Calculated density of states near the Fermi level and mean nearest-neighbour distance for crystals that contain nickel

This covers 16 crystals that contain nickel. The density of states near the Fermi level and mean nearest-neighbour distance in the table were all obtained from LAK calculations in VASP.

```
crystal     structure  DOS within 0.2 eV of the Fermi level (states/eV per atom)  mean nearest-neighbour distance (Å)
AlNi        CsCl type                                                        0.4                                2.505
NiPdPt2Si4         Pm                                                        0.3                                2.391
Al2Ni           P-62m                                                        0.4                                2.506
TiAlNi2       Heusler                                                        0.8                                2.563
AlNi             R-3m                                                        0.4                                2.514
NiPd2RuGe2      P-4m2                                                        0.7                                2.457
TiNi2Sn       Heusler                                                        0.6                                2.667
NiPdGe2        Pmn2_1                                                        0.3                                2.450
Ni2Sn        P6_3/mmc                                                        0.6                                2.546
NiPt2Ru        P4/mmm                                                        1.5                                2.714
CoNi2Pt          C2/m                                                        0.8                                2.579
TaNi3          I4/mmm                                                        0.4                                2.585
NiRu3            Pmm2                                                        1.0                                2.613
MnNi2Pt          C2/m                                                        0.7                                2.623
YNi2Si2        I4/mmm                                                        0.6                                2.466
ZrAlNi2       Heusler                                                        0.8                                2.667
```

At the top end for mean nearest-neighbour distance is NiPt2Ru with 2.714 Å. At the bottom is NiPdPt2Si4 with 2.391 Å. There is a general tendency for the density of states near the Fermi level to be higher where the mean nearest-neighbour distance is larger, with some exceptions.

A case that breaks the pattern is TaNi3. Its mean nearest-neighbour distance is larger than that of NiPd2RuGe2 (2.585 Å vs. 2.457 Å), and still its density of states near the Fermi level is lower, 0.4 states/eV per atom against 0.7 states/eV per atom for NiPd2RuGe2. TiNi2Sn also goes against the trend when compared with TiAlNi2. Its mean nearest-neighbour distance is larger at 2.667 Å against 2.563 Å, while its density of states near the Fermi level is lower at 0.6 states/eV per atom against 0.8 states/eV per atom.